## Calculated mean nearest-neighbour distance and work function for films with (111) faces

This table lists the mean nearest-neighbour distance and work function of 19 films with (111) faces. The values were calculated with PBE in Quantum ESPRESSO.

```
crystal         crystal structure                     film  mean nearest-neighbour distance (Å)  work function (eV)
CoSi2(111)               fluorite                   18.6 Å                               2.3110                 5.1
Ni(111)                       fcc                    6.1 Å                               2.4619                 5.0
ScAl3Pd2(111)                   –  14 Å, Sc at the surface                               2.5808                 2.9
Cu3Pd(111)             Cu3Au type                    6.4 Å                               2.5911                 4.9
MnZn3(111)             Cu3Au type                    4.4 Å                               2.5980                 4.3
W(111)                          –    7 Å, W at the surface                               2.6053                 4.3
AuW3(111)                       –   7 Å, Au at the surface                               2.6280                 4.8
Ir(111)                       fcc                    4.5 Å                               2.6685                 5.4
PtRh(111)                       –   9 Å, Pt at the surface                               2.6744                 5.5
NiPt3(111)             Cu3Au type                    9.0 Å                               2.7033                 5.5
HfRh3(111)             Cu3Au type                    9.1 Å                               2.7058                 4.6
Al3Cu(111)             Cu3Au type                    6.8 Å                               2.7158                 4.1
Zr2Al3Ir3(111)                  –   9 Å, Al at the surface                               2.7165                 4.0
Pd(111)                       fcc                    4.5 Å                               2.7913                 5.3
Pt(111)                       fcc                   20.6 Å                               2.7987                 5.7
Al(111)                       fcc                    7.0 Å                               2.8484                 3.9
Zr3Al(111)             Cu3Au type                    5.1 Å                               2.9309                 4.0
Au(111)                       fcc                   12.0 Å                               2.9350                 5.2
Tl(111)                       bcc                   12.6 Å                               3.3777                 3.6
```

The largest mean nearest-neighbour distance in the table belongs to Tl(111) (3.3777 Å). The smallest mean nearest-neighbour distance belongs to CoSi2(111) (2.3110 Å). The work function does not show a clear connection to the mean nearest-neighbour distance here.